Crystals of space group R3m that contain nitrogen: formation energy and minimum optical phonon frequency

This table gives 12 crystals of space group R3m that contain nitrogen with their formation energy and minimum optical phonon frequency, calculated in SevenNet 0.13.0 with SevenNet-l3i5.

```
crystal     formation energy (eV/atom)  min. optical phonon at Γ (cm⁻¹)
GaInAsN                        -0.0752                            66.52
BaSrBrN                        -1.2949                            62.38
GaIn3As2N2                      0.0744                            20.33
RuWN                            0.2348                          -154.77
ZnSiN2                         -0.5226                           167.41
BaSrNF                         -1.8265                            74.08
VMo2Si2N5                      -0.4724                          -121.00
TiCrCN                         -0.7397                            70.84
NbMoCN                         -0.3621                          -119.04
TaCrCN                         -0.4486                           -90.14
Y2Sc2GaN5                      -1.4161                            80.37
Ti2NbCr2N5                     -1.0544                            55.21
```

Formation energy tends to be lower where minimum optical phonon frequency is higher. One exception: the minimum optical phonon frequency of GaInAsN is higher than that of VMo2Si2N5, 66.52 cm⁻¹ against -121.00 cm⁻¹, yet its formation energy, -0.0752 eV/atom, is higher than -0.4724 eV/atom. A further exception is ZnSiN2 versus BaSrBrN. Despite the higher minimum optical phonon frequency of ZnSiN2, 167.41 cm⁻¹ against 62.38 cm⁻¹, its formation energy is higher, -0.5226 eV/atom against -1.2949 eV/atom. Negative frequencies in the table stand for imaginary modes, so the structure is not stable in this form.